**Computed entropy at 298 K, band gap and Grüneisen parameter for a set of crystals that contain rubidium**

Listed below are 6 crystals that contain rubidium and their entropy at 298 K, band gap and Grüneisen parameter, each computed in VASP 6.6.1 with PBEsol.

| crystal | structure | entropy at 298 K (J/(K·mol of atoms)) | band gap (eV) | Grüneisen parameter at 300 K |
|---|---|---|---|---|
| CsRbPdC2 | P3m1 | 37.6 | 1.62 | 1.177 |
| Rb2S | antifluorite | 47.2 | 2.00 | 1.391 |
| Rb3As | P6_3/mmc | 57.8 | 0.00 | 1.416 |
| RbF | rock salt | 40.2 | 5.62 | 1.635 |
| Rb3KBr4 | Pm-3m | 52.9 | 4.22 | 1.638 |
| RbK3F4 | Pm-3m | 35.6 | 5.75 | 1.668 |

- Of the crystals listed, RbK3F4 has the largest band gap, 5.75 eV, and Rb3As has the smallest band gap, 0.00 eV.
- In general, the Grüneisen parameter is larger where the band gap is larger.
- Compare CsRbPdC2 and Rb3As: the band gap is larger for CsRbPdC2 (1.62 eV against 0.00 eV), whereas the Grüneisen parameter of CsRbPdC2 is smaller (1.177 against 1.416). This does not follow the tendency.